Films that contain sodium: calculated mean nearest-neighbour distance and surface energy

Calculated with SevenNet-l3i5 in SevenNet, the mean nearest-neighbour distance and surface energy of 9 films that contain sodium are collected in the table below.

| crystal | crystal structure | film | mean nearest-neighbour distance (Å) | surface energy (J/m²) |
|---|---|---|---|---|
| Na3N(11-20) | P6/mmm | 8.9 Å | 2.3873 | 0.2 |
| Na3PN2O6(010) | Imm2 | 10.5 Å | 1.6114 | 0.2 |
| NaCuSe(100) | P4/nmm | 10.1 Å | 2.6086 | 0.3 |
| NaS(11-20) | P6_3/mmc | 11.3 Å | 2.4841 | 0.4 |
| NaBiTe2(11-20) | R-3m | 6.8 Å | 3.0992 | 0.4 |
| NaMgSb(101) | P4/nmm | 11.8 Å | 2.9764 | 0.5 |
| NaMnP(100) | P4/nmm | 7.5 Å | 2.4791 | 0.8 |
| NaYS2(11-20) | R-3m | 5.9 Å | 2.6867 | 0.9 |
| NaNiO2(100) | C2/m | 10.0 Å | 2.0107 | 1.1 |

Across these crystals, surface energy shows no clear dependence on mean nearest-neighbour distance.